**Calculated substitution energy, distance to the site's neighbours and change in volume per atom for arsenic-doped crystals**

Using UPET 0.3.1 with PET-OMat-S, we computed the substitution energy, distance to the site's neighbours and change in volume per atom of 11 arsenic-doped crystals. The table gives the values.

<table>
<tr><th>crystal</th><th>crystal structure</th><th>defect</th><th>substitution energy (eV)</th><th>mean distance to neighbours (Å)</th><th>change in volume (%)</th></tr>
<tr><td>Al4C3</td><td>R-3m</td><td>As-doped, cell of 63 atoms</td><td>3.58</td><td>1.870</td><td>1.0</td></tr>
<tr><td>ZrWN2</td><td>P-6m2</td><td>As-doped, cell of 32 atoms</td><td>3.55</td><td>2.460</td><td>4.5</td></tr>
<tr><td>Si7Ge</td><td>R3</td><td>As-doped, cell of 32 atoms</td><td>-0.03</td><td>2.467</td><td>0.1</td></tr>
<tr><td>ZnHgS2</td><td>P3m1</td><td>As-doped, cell of 36 atoms</td><td>1.47</td><td>2.521</td><td>0.9</td></tr>
<tr><td>Mg2Zn3SnSe3S3</td><td>P31m</td><td>As-doped, cell of 36 atoms</td><td>1.26</td><td>2.536</td><td>-2.1</td></tr>
<tr><td>Cr3Si</td><td>Pm-3n</td><td>As-doped, cell of 32 atoms</td><td>0.82</td><td>2.553</td><td>0.5</td></tr>
<tr><td>CrAgSeS</td><td>R3m</td><td>As-doped, cell of 28 atoms</td><td>0.80</td><td>2.559</td><td>-0.2</td></tr>
<tr><td>MgCdSeS</td><td>R3m</td><td>As-doped, cell of 28 atoms</td><td>2.15</td><td>2.586</td><td>1.6</td></tr>
<tr><td>PdPtGe</td><td>Amm2</td><td>As-doped, cell of 27 atoms</td><td>0.66</td><td>2.591</td><td>0.2</td></tr>
<tr><td>BaLaAuSi3</td><td>Amm2</td><td>As-doped, cell of 24 atoms</td><td>-0.64</td><td>2.633</td><td>0.7</td></tr>
<tr><td>Sn2SeO3</td><td>R-3m</td><td>As-doped, cell of 24 atoms</td><td>1.72</td><td>2.672</td><td>0.7</td></tr>
</table>

In most cases, the crystals with the larger change in volume per atom also showed the higher substitution energy. An exception to this was found in As-doped BaLaAuSi3 compared with As-doped Mg2Zn3SnSe3S3: 0.7 % against -2.1 % for the change in volume per atom, which is larger for As-doped BaLaAuSi3, but -0.64 eV against 1.26 eV for the substitution energy, which is lower for As-doped BaLaAuSi3. At the top of the range for substitution energy was As-doped Al4C3 with 3.58 eV. At the bottom was As-doped BaLaAuSi3 with -0.64 eV.

The defects were neutral, and their energies are for atoms exchanged with the pure elements.